Point defects in crystals that contain tin: density of states near the Fermi level, outward shift of the neighbours and maximum shift of a host atom

Quantum ESPRESSO was used with PBE to calculate density of states near the Fermi level, outward shift of the neighbours and maximum shift of a host atom. The calculations cover 8 point defects in crystals that contain tin. The table below gives the results.

| crystal | crystal structure | defect | DOS within 0.4 eV of the Fermi level (states/eV per atom) | mean outward shift of neighbours (Å) | max. shift of a host atom (Å) |
|---|---|---|---|---|---|
| GeSn | zinc blende | Sn vacancy, cell of 31 atoms | 0.3 | −0.51 | 0.5 |
| SiSn | R3m | Si vacancy (next to 1 Si and 3 Sn), cell of 31 atoms | 0.2 | −0.32 | 0.3 |
| LiRuSn4 | I4/mcm | Li-on-Sn antisite, cell of 24 atoms | 0.4 | −0.02 | 0.2 |
| Au5Sn | R32 | Au vacancy (next to 9 Au and 3 Sn), cell of 23 atoms | 0.3 | −0.06 | 0.1 |
| Ta6InSn | Pm-3 | In-on-Ta antisite, cell of 32 atoms | 0.9 | 0.06 | 0.1 |
| SnP | rock salt | Sn vacancy, cell of 31 atoms | 0.4 | 0.10 | 0.1 |
| PtSn | NiAs type | Pt vacancy, cell of 31 atoms | 0.4 | −0.06 | 0.1 |
| MnCoNiSn | F-43m | Ni-on-Mn antisite, cell of 32 atoms | 0.7 | 0.00 | 0.0 |

Crystals with a higher density of states near the Fermi level mostly have a larger outward shift of the neighbours as well. Compare the Ni-on-Mn antisite in MnCoNiSn with the Sn vacancy in SnP. The density of states near the Fermi level is 0.7 states/eV per atom for the Ni-on-Mn antisite in MnCoNiSn and 0.4 states/eV per atom for the Sn vacancy in SnP, so it is higher for the Ni-on-Mn antisite in MnCoNiSn. The outward shift of the neighbours is 0.00 Å for the Ni-on-Mn antisite in MnCoNiSn and 0.10 Å for the Sn vacancy in SnP, which is smaller for the Ni-on-Mn antisite in MnCoNiSn.